**Table of change in volume per atom and maximum atomic spin moment for point defects in crystals that contain lanthanum**

For 9 point defects in crystals that contain lanthanum, change in volume per atom and maximum atomic spin moment were calculated with PBE using VASP. The results are listed below.

```
crystal	crystal structure	defect	change in volume (%)	max. spin moment of an atom (μB)
LaFe2BiO6	R3	Co-doped, cell of 30 atoms	-0.79	3.688
LaY5O9	Cm	10% Sr	2.19	0.161
LaNdH6	R-3m	Y-doped, cell of 32 atoms	-1.33	2.956
LaInO3	Pnma	4.17% P	3.43	0.310
LaTaSi2O8	I-4m2	In-doped, cell of 36 atoms	7.29	0.163
La2O3	P-3m1	N-doped, cell of 30 atoms	0.58	0.442
LaScSi2O7	C2	7.14% N	1.37	0.531
LaCl3	P6_3/m	Se-doped, cell of 24 atoms	1.62	0.475
LaYTa2O8	P2	N-doped, cell of 24 atoms	0.73	0.504
```

- Values of change in volume per atom range from -1.33 % for Y-doped LaNdH6 to 7.29 % for In-doped LaTaSi2O8.
- Change in volume per atom and maximum atomic spin moment tend to move in opposite directions: where change in volume per atom is larger, maximum atomic spin moment is usually smaller.
- The tendency does not hold for LaScSi2O7 with 7.14% N and N-doped La2O3. With change in volume per atom values of 1.37 % and 0.58 %, the maximum atomic spin moment of LaScSi2O7 with 7.14% N is larger: 0.531 μB against 0.442 μB.